Calculated volume per atom and Debye temperature, crystals of space group P2_1/c

For 20 crystals of space group P2_1/c I ran PET-OMat-S calculations in UPET 0.3.1. The table gives the resulting volume per atom and Debye temperature. The mean atomic mass follows from the formula alone.

| crystal | volume per atom (Å³) | elastic Debye temperature (K) | mean atomic mass (u) |
|---|---|---|---|
| TiO2 | 9.97 | 654.2 | 27 |
| ZrO2 | 12.04 | 551.7 | 41 |
| RuOsP4 | 14.86 | 551.1 | 69 |
| Mn2AsP | 13.10 | 521.8 | 54 |
| HfO2 | 11.67 | 458.7 | 70 |
| TiCo2NiSi2 | 12.19 | 453.4 | 47 |
| CoPdGe2 | 14.84 | 351.2 | 78 |
| NiPtAs4 | 17.40 | 337.6 | 92 |
| ZnCuS4 | 17.17 | 315.7 | 43 |
| CrSe2O6 | 15.27 | 315.3 | 34 |
| CrCoTe4 | 22.24 | 314.2 | 104 |
| MgAs2P2 | 22.01 | 313.9 | 47 |
| Pd2SiGe | 15.86 | 312.4 | 78 |
| GaIr2Ge | 15.51 | 281.5 | 132 |
| MgAs4 | 24.05 | 275.4 | 65 |
| SrGa2As2 | 25.05 | 249.0 | 75 |
| Al2AuPt | 16.84 | 235.8 | 112 |
| SrSnS2 | 27.46 | 230.4 | 68 |
| BaPbS2 | 31.86 | 175.4 | 102 |
| SrVAs2 | 27.35 | 158.7 | 72 |

The Debye temperature is highest for TiO2, with 654.2 K, and lowest for SrVAs2, with 158.7 K. Where the Debye temperature is higher, the volume per atom is mostly smaller. NiPtAs4 and GaIr2Ge go against this. NiPtAs4 has the higher Debye temperature (337.6 K against 281.5 K), yet its volume per atom is larger: 17.40 Å³ against 15.51 Å³.